Calculations with PBE+D3(BJ) in CP2K gave the bulk modulus and Young's modulus listed here for 19 crystals that contain indium.

| crystal | structure | bulk modulus (GPa) | Young's modulus (GPa) |
|---|---|---|---|
| InTe | R3m | 24.6 | 35 |
| InBi | zinc blende | 34.5 | 37 |
| InTlTe5 | I-4 | 21.8 | 37 |
| GaInTe2 | R3m | 27.3 | 39 |
| In2Te5 | I4/m | 22.6 | 40 |
| AlInBi2 | P3m1 | 38.8 | 46 |
| GaInSeS | P-6m2 | 31.9 | 46 |
| GaInSe2 | P6_3mc | 32.8 | 47 |
| InSb | wurtzite | 41.1 | 50 |
| GaInS2 | R3m | 34.0 | 52 |
| Ca2LiIn | Heusler | 30.2 | 53 |
| AlGaIn2Sb4 | I-42m | 42.3 | 58 |
| InP | NiAs type | 80.2 | 79 |
| InP | zinc blende | 65.0 | 80 |
| AlInS3 | P6_3/mmc | 83.8 | 87 |
| AlInAsP | Pmm2 | 69.1 | 91 |
| InBSbAs | R3m | 69.4 | 101 |
| Al2GaInP4 | R3m | 80.5 | 111 |
| GaInO3 | P6_3/mmc | 173.4 | 191 |

The highest Young's modulus in the table belongs to GaInO3, at 191 GPa, and the lowest to InTe, at 35 GPa. A higher bulk modulus is, as a rule, accompanied by a higher Young's modulus.

Compare AlInBi2 and Ca2LiIn: the bulk modulus is 38.8 GPa for AlInBi2 and 30.2 GPa for Ca2LiIn, while the Young's modulus is 46 GPa and 53 GPa. So the crystal with the higher bulk modulus here has the lower Young's modulus. InBi and GaInSeS also break the tendency: InBi has the higher bulk modulus (34.5 GPa against 31.9 GPa), yet its Young's modulus is lower (37 GPa against 46 GPa). The mean Young's modulus is 38 GPa for the 4 crystals that contain tellurium and 75 GPa for the others. Not all crystals listed here are known to be makeable, and calculations of this kind cannot show it. Some exist only on paper.